We look at the band gap and energy above the bulk of 10 sheets that contain silver. The numbers are calculated, not measured. The method is PBE+D3(BJ), and the program is VASP.

\begin{tabular}{lrrr}
\hline
crystal & form & band gap (eV) & energy above the bulk (J/m²) \\
\hline
Ag4I2BrCl & 2 layers & 1.370 & 0.35 \\
ScAgBr4 & single layer & 1.338 & 0.22 \\
AgSO3F & single layer & 2.335 & 0.29 \\
InAgCl4 & single layer & 2.062 & 0.20 \\
GaAgBr4 & 2 layers & 1.255 & 0.24 \\
AgSbBr4 & single layer & 1.436 & 0.22 \\
AlAgCl4 & single layer & 3.188 & 0.21 \\
AgNO2 & 2 layers & 1.135 & 0.34 \\
AgSiF6 & single layer & 0.000 & 0.34 \\
AgBiAsCl & 4 layers & 0.000 & 1.13 \\
\hline
\end{tabular}

The energy above the bulk and the band gap tend to move in opposite directions. A higher energy above the bulk mostly comes with a smaller band gap. AgSO3F and ScAgBr4 do not fit the tendency. AgSO3F has a higher energy above the bulk (0.29 J/m², against 0.22 J/m² for ScAgBr4). Its band gap is larger all the same (2.335 eV, against 1.338 eV).